## Density, mean nearest-neighbour distance and minimum optical phonon frequency of crystals of space group Pm from calculation

The following table summarizes the density, mean nearest-neighbour distance and minimum optical phonon frequency calculated for 17 crystals of space group Pm, where every calculation used PET-OMAD-S in UPET 0.3.1.

| crystal | density (g/cm³) | mean nearest-neighbour distance (Å) | min. optical phonon at Γ (cm⁻¹) |
|---|---|---|---|
| MoSnO5 | 5.2 | 1.880 | −231.7 |
| Hf2SiN4 | 7.3 | 1.880 | −66.1 |
| Bi3Sb | 9.3 | 3.022 | 30.4 |
| Zn3PbTeSe2S | 5.7 | 2.477 | 33.6 |
| In4B2AsP5 | 4.8 | 2.236 | 44.3 |
| Ge6Te2Se3S | 5.8 | 2.675 | 50.5 |
| PdPt3Ge4 | 12.7 | 2.484 | 55.1 |
| Ga7BAs8 | 5.3 | 2.329 | 56.3 |
| Pt2Ir2Si3Ge | 13.1 | 2.414 | 59.3 |
| AlIn7N8 | 6.6 | 2.087 | 63.4 |
| TiPt3Si4 | 10.3 | 2.456 | 64.8 |
| AlGa3As3P | 4.6 | 2.407 | 66.5 |
| KLaAl2As2 | 3.5 | 2.742 | 68.0 |
| Si4GeSnN8 | 4.2 | 1.771 | 103.1 |
| Zr3HfSi4 | 6.8 | 2.583 | 122.7 |
| Ta2NbCN2 | 11.9 | 2.089 | 137.6 |
| Ta2VCN2 | 11.7 | 2.058 | 140.9 |

Comparing the density with the minimum optical phonon frequency, we find no clear trend in this table. Of all entries, Ta2VCN2 shows the highest minimum optical phonon frequency, 140.9 cm⁻¹, and MoSnO5 the lowest, −231.7 cm⁻¹.

Negative entries among the phonon frequencies in this table stand for imaginary modes, and their presence means that the corresponding structure is unstable in this form.